The table holds calculated outward shift of the neighbours and maximum shift of a host atom. It covers 9 point defects in crystals that contain carbon. The calculations used SevenNet-l3i5 in SevenNet.

\begin{tabular}{lrrrr}
\hline
crystal & crystal structure & defect & mean outward shift of neighbours (Å) & max. shift of a host atom (Å) \\
\hline
Si2C3 & R3m & C vacancy (site 3 of 6), cell of 39 atoms & 0.7 & 0.732 \\
Si3Ge2C & P3m1 & Si-on-C antisite, cell of 24 atoms & 0.3 & 0.327 \\
GeC & Imm2 & Ge vacancy (site 2 of 3), cell of 29 atoms & 0.2 & 0.239 \\
Si4Ge3C & R3m & Si vacancy (site 2 of 4), cell of 31 atoms & 0.2 & 0.413 \\
SiC & I4/mmm & C vacancy, +2\% biaxial strain in the (001) plane, cell of 31 atoms & 0.2 & 0.191 \\
Zr4CN3 & Pm-3m & N vacancy, cell of 31 atoms & 0.0 & 0.023 \\
Si4SnC5 & Cm & C vacancy (site 4 of 5), cell of 29 atoms & 0.0 & 0.047 \\
Si5SnC6 & P3m1 & C vacancy (site 6 of 6), cell of 35 atoms & 0.0 & 0.085 \\
Re2C & P6\_3/mmc & C vacancy, cell of 23 atoms & 0.0 & 0.053 \\
\hline
\end{tabular}

The maximum shift of a host atom is largest for the C vacancy in Si2C3, 0.732 Å, and smallest for the N vacancy in Zr4CN3, 0.023 Å. There is a positive tendency. Where the outward shift of the neighbours is larger, the maximum shift of a host atom is mostly larger too. Compare the Si-on-C antisite in Si3Ge2C and the Si vacancy in Si4Ge3C. The outward shift of the neighbours of the Si-on-C antisite in Si3Ge2C is larger: 0.3 Å against 0.2 Å. But its maximum shift of a host atom is smaller: 0.327 Å against 0.413 Å.